The table lists density of states near the Fermi level, distance to the site's neighbours and change in volume per atom for 16 point defects in crystals that contain nitrogen. All values were calculated with PBEsol in VASP 6.6.1.

<table>
<tr><th>crystal</th><th>crystal structure</th><th>defect</th><th>DOS within 0.4 eV of the Fermi level (states/eV per atom)</th><th>mean distance to neighbours (Å)</th><th>change in volume (%)</th></tr>
<tr><td>Zr6CN5</td><td>P-3m1</td><td>20% S</td><td>0.350</td><td>2.646</td><td>7.467</td></tr>
<tr><td>Al2In2PN3</td><td>Pmm2</td><td>Pb-doped, cell of 32 atoms</td><td>0.155</td><td>2.512</td><td>2.963</td></tr>
<tr><td>Ta4N5</td><td>I4/m</td><td>As-doped, cell of 36 atoms</td><td>0.277</td><td>2.402</td><td>3.735</td></tr>
<tr><td>NbMoN2</td><td>Imm2</td><td>12.5% S</td><td>0.425</td><td>2.381</td><td>5.995</td></tr>
<tr><td>Zr3CN2</td><td>I4/mmm</td><td>10% O</td><td>0.256</td><td>2.372</td><td>0.096</td></tr>
<tr><td>ZrHfN2</td><td>P4/nmm</td><td>O-doped, cell of 32 atoms</td><td>0.310</td><td>2.319</td><td>0.036</td></tr>
<tr><td>Hf2Nb2CN3</td><td>Pm</td><td>16.7% O, −0.75% biaxial strain in the (001) plane</td><td>0.284</td><td>2.317</td><td>0.286</td></tr>
<tr><td>InN</td><td>rock salt</td><td>25% V</td><td>0.374</td><td>2.288</td><td>−5.078</td></tr>
<tr><td>TaNbN2</td><td>Pmm2</td><td>25% C</td><td>0.339</td><td>2.223</td><td>1.248</td></tr>
<tr><td>ZrTiNO</td><td>R3m</td><td>25% Nb</td><td>0.411</td><td>2.215</td><td>1.612</td></tr>
<tr><td>ZrTi2N3</td><td>P-3m1</td><td>Hf-doped, cell of 24 atoms</td><td>0.371</td><td>2.208</td><td>−0.299</td></tr>
<tr><td>Nb2N</td><td>P-31m</td><td>16.7% B</td><td>0.402</td><td>2.208</td><td>1.959</td></tr>
<tr><td>ZrWN2</td><td>P-6m2</td><td>B-doped, cell of 32 atoms</td><td>0.369</td><td>2.181</td><td>0.801</td></tr>
<tr><td>HfTi2N3</td><td>P-3m1</td><td>25% Mo</td><td>0.437</td><td>2.174</td><td>0.792</td></tr>
<tr><td>TiN</td><td>rock salt</td><td>12.5% Nb</td><td>0.394</td><td>2.147</td><td>1.722</td></tr>
<tr><td>CrWN2</td><td>Pmm2</td><td>12.5% Nb, −1.6% biaxial strain in the (001) plane</td><td>0.592</td><td>2.131</td><td>0.195</td></tr>
</table>

The density of states near the Fermi level and the distance to the site's neighbours tend to move in opposite directions. Crystals with a higher density of states near the Fermi level mostly have a smaller distance to the site's neighbours. The trend fails for NbMoN2 with 12.5% S and B-doped ZrWN2. By density of states near the Fermi level, NbMoN2 with 12.5% S is ahead: 0.425 states/eV per atom against 0.369 states/eV per atom. By distance to the site's neighbours, the result is larger for NbMoN2 with 12.5% S: 2.381 Å against 2.181 Å. CrWN2 with 12.5% Nb has the highest density of states near the Fermi level in the table: 0.592 states/eV per atom. Pb-doped Al2In2PN3 has the lowest: 0.155 states/eV per atom.